This table holds 7 crystals of space group P4/mmm. For each one it gives the shear modulus, electronic permittivity and entropy at 298 K, as calculated with PBEsol in VASP 6.6.1.

| crystal | shear modulus (GPa) | electronic relative permittivity | entropy at 298 K (J/(K·mol of atoms)) |
|---|---|---|---|
| BaSrCl4 | 13.48 | 3.02 | 39.5 |
| Sr2TeSe | 24.80 | 5.86 | 44.0 |
| Mg2SeS | 49.10 | 6.02 | 29.6 |
| K2HF | 14.62 | 2.40 | 29.6 |
| Li4SeS | 29.96 | 4.21 | 22.4 |
| GaAlN2 | 183.37 | 6.49 | 15.1 |
| SrCaO2 | 67.63 | 3.89 | 25.1 |

The shear modulus and the entropy at 298 K tend to move in opposite ways. A higher shear modulus usually comes with a lower entropy at 298 K. Compare Sr2TeSe and BaSrCl4: shear modulus 24.80 GPa and 13.48 GPa, entropy at 298 K 44.0 J/(K·mol of atoms) and 39.5 J/(K·mol of atoms). Here the crystal with the higher shear modulus has the higher entropy at 298 K, against the trend. Split the table in two. The 3 crystals that contain strontium have a mean entropy at 298 K of 36.2 J/(K·mol of atoms). The remaining ones average 24.2 J/(K·mol of atoms). The entropy at 298 K is highest for Sr2TeSe (44.0 J/(K·mol of atoms)) and lowest for GaAlN2 (15.1 J/(K·mol of atoms)).